**Results for crystals of two elements: density of states near the Fermi level, Fermi velocity and maximum atomic spin moment**

Calculations with TPSS in VASP give the density of states near the Fermi level, Fermi velocity and maximum atomic spin moment listed below for 15 crystals of two elements. All calculations use crystal structures that had previously been relaxed with PBEsol.

```
crystal   structure  DOS within 0.2 eV of the Fermi level (states/eV per atom)  mean Fermi velocity (×10⁵ m/s)  max. spin moment of an atom (μB)
FeCo        WC type                                                        1.9                           2.235                              0.90
NiPd          P-3m1                                                        1.8                           2.181                              0.79
CoPd3    Cu3Au type                                                        1.6                           2.547                              2.06
Ni3Pd          Pmmm                                                        1.5                           2.391                              0.72
CoRh           R-3m                                                        1.4                           3.711                              1.82
NiPd           R-3m                                                        1.3                           3.120                              0.82
MnCo3    Cu3Au type                                                        1.3                           2.784                              2.28
CoRu           R-3m                                                        1.3                           4.306                              1.01
Ni2Cu        I4/mmm                                                        1.3                           2.463                              0.49
FeCo3          Pmm2                                                        1.1                           2.344                              2.43
FePt3          Cmmm                                                        0.9                           3.881                              3.13
CoAg2     CdI2 type                                                        0.7                           4.533                              1.80
CoAg        WC type                                                        0.7                           4.741                              1.83
FeNi         P4/mmm                                                        0.6                           4.871                              2.58
MnCu3          Cmmm                                                        0.5                           4.488                              3.37
```

On the whole, a higher density of states near the Fermi level goes together with a lower Fermi velocity in this table. An exception is found in CoRh and FeCo3: although the density of states near the Fermi level of CoRh is higher (1.4 states/eV per atom against 1.1 states/eV per atom), its Fermi velocity is higher than that of FeCo3 (3.711 ×10⁵ m/s against 2.344 ×10⁵ m/s). Averaged over the 4 crystals that contain palladium, the Fermi velocity is 2.560 ×10⁵ m/s. For the remaining crystals the mean is 3.669 ×10⁵ m/s.